**Crystals that contain yttrium: volume per atom, density and bulk modulus**

Each row of the table belongs to one of 13 crystals that contain yttrium and gives volume per atom, density and bulk modulus, calculated with PET-OMAD-S in UPET.

```
crystal     structure  volume per atom (Å³)  density (g/cm³)  bulk modulus (GPa)
YHfN2            R-3m                 12.57             9.76              201.61
YSc2InN4           Cm                 12.30             5.90              178.42
YPt3       Cu3Au type                 16.73            16.73              177.74
YGa3In2N6        P31m                 13.79             6.14              140.92
YVAl6            Cmcm                 16.67             3.76               89.88
Y3SnC           Pm-3m                 22.56             5.85               84.98
YTaS4            P2/c                 21.05             5.23               77.50
YPbS2          P4/mmm                 23.04             6.49               74.94
YTe         rock salt                 27.95             6.43               68.15
Y4Sb3P          Pm-3m                 27.01             5.78               64.70
LaYS3            P3m1                 24.28             4.43               64.39
YTe         NiAs type                 28.25             6.36               61.92
Y5Bi3        P6_3/mcm                 28.07             7.92               59.32
```

With 201.61 GPa, YHfN2 has the highest bulk modulus in the table, while Y5Bi3 has the lowest, 59.32 GPa. The bulk modulus and the volume per atom tend to move in opposite directions: a crystal whose bulk modulus is higher usually has a smaller volume per atom. Against the trend, the volume per atom of YTe (rock salt) (27.95 Å³) is larger than that of LaYS3 (24.28 Å³), even though the bulk modulus of YTe (rock salt) is higher, 68.15 GPa against 64.39 GPa. For the 3 crystals that contain nitrogen, the mean bulk modulus comes to 173.65 GPa. The other crystals give a mean of 82.35 GPa.